**Point defects in crystals that contain germanium: maximum gap near the Fermi level and defect formation energy**

Below are the maximum gap near the Fermi level and defect formation energy of 7 point defects in crystals that contain germanium. We calculated them with PBE, using GPAW 26.7.0.

| crystal | crystal structure | defect | max. gap near the Fermi level (eV) | defect formation energy (eV) |
|---|---|---|---|---|
| Ge3SnO8 | Cmmm | O vacancy (site 2 of 3), cell of 23 atoms | 0.687 | 4.08 |
| Si3GeSn2N8 | Pm | N vacancy (site 7 of 8), cell of 27 atoms | 1.275 | 1.14 |
| SiGe3 | Cm | Si-on-Ge antisite (site 8 of 9), cell of 36 atoms | 0.350 | 0.00 |
| GeSb2Te4 | – | Te-on-Sb antisite (site 2 of 2), sheet, cell of 28 atoms | 0.245 | 0.86 |
| Si4Ge3 | Cm | Si-on-Ge antisite (site 1 of 6), cell of 28 atoms | 0.566 | 0.04 |
| Mg2SiGeO6 | R3 | O vacancy (site 1 of 2), cell of 39 atoms | 2.771 | 5.66 |
| SiGe | Amm2 | Si-on-Ge antisite (next to 1 Ge and 3 Si), −1.2% biaxial strain in the (100) plane, cell of 32 atoms | 0.385 | -0.12 |

The highest defect formation energy belongs to the O vacancy in Mg2SiGeO6, with 5.66 eV. The lowest defect formation energy belongs to the Si-on-Ge antisite in SiGe, with -0.12 eV. Crystals with a higher defect formation energy tend to have a larger maximum gap near the Fermi level as well. The rule is not strict. Compare the Te-on-Sb antisite in GeSb2Te4 and the Si-on-Ge antisite in SiGe. The Te-on-Sb antisite in GeSb2Te4 has the higher defect formation energy, 0.86 eV against -0.12 eV. But its maximum gap near the Fermi level, 0.245 eV, is smaller than the 0.385 eV of the Si-on-Ge antisite in SiGe.

The defect energies are for neutral defects. Atoms added or removed come from, or go to, the pure elements.